### Crystals that contain oxygen compared by elastic constant C12, volume per atom and elastic constant C44

The table lists elastic constant C12, volume per atom and elastic constant C44 for 7 crystals that contain oxygen. All values were calculated with SevenNet-0+D3(BJ) in SevenNet.

```
crystal,structure,C12 (GPa),volume per atom (Å³),C44 (GPa)
NaTaO2,P6_3/mmc,177.1,10.81,97
Hg3PBrO4,P2_13,34.2,16.89,9
LaBiI2O2,P4mm,31.1,25.18,10
Zn2HgO3,R3,89.4,13.88,21
Zn2SiSnO6,R3,162.4,10.38,19
KTaO2,P6_3/mmc,185.5,13.02,44
NaSn2BiO6,P4/mmm,73.8,13.31,64
```

Sort the rows by volume per atom, and the elastic constant C12 mostly falls. Exceptions exist. Take KTaO2: its volume per atom, 13.02 Å³, is larger than that of Zn2SiSnO6, 10.38 Å³. Yet its elastic constant C12, 185.5 GPa, is higher than that of Zn2SiSnO6, 162.4 GPa. At the top for volume per atom stands LaBiI2O2, with 25.18 Å³. At the bottom stands Zn2SiSnO6, with 10.38 Å³. These calculations do not show whether all of these crystals can be made. Some exist only on paper.